**Computed density of states near the Fermi level, Fermi velocity and Drude plasma energy across crystals of space group R-3m**

For 7 crystals of space group R-3m, I calculated density of states near the Fermi level, Fermi velocity and Drude plasma energy with PBE in SIESTA, and the table collects them. For the structures themselves, a prior relaxation with PBEsol was used. Unlike the other columns, the mean atomic mass follows from the formula alone.

```
crystal  DOS within 0.2 eV of the Fermi level (states/eV per atom)  mean atomic mass (u)  mean Fermi velocity (×10⁵ m/s)  Drude plasma energy (eV)
NiRu                                                          1.33                  79.9                            3.68                     7.543
Y2C                                                           0.92                  63.3                            2.28                     2.602
IrRu                                                          0.90                 146.6                            7.06                     9.941
AlNiCu2                                                       0.63                  53.2                            4.17                     5.580
Ti2C                                                          0.61                  35.9                            2.98                     3.668
AlCu2Pt                                                       0.39                  87.3                            6.41                     6.606
CaSi2                                                         0.24                  32.1                            4.14                     2.402
```

IrRu has the highest Drude plasma energy here (9.941 eV), and CaSi2 the lowest (2.402 eV). Crystals with a higher mean atomic mass mostly have a higher Drude plasma energy as well, though not in every case. An exception shows up with Y2C, whose mean atomic mass of 63.3 u is higher than that of AlNiCu2 (53.2 u). Its Drude plasma energy, 2.602 eV, is nonetheless lower than the 5.580 eV of AlNiCu2.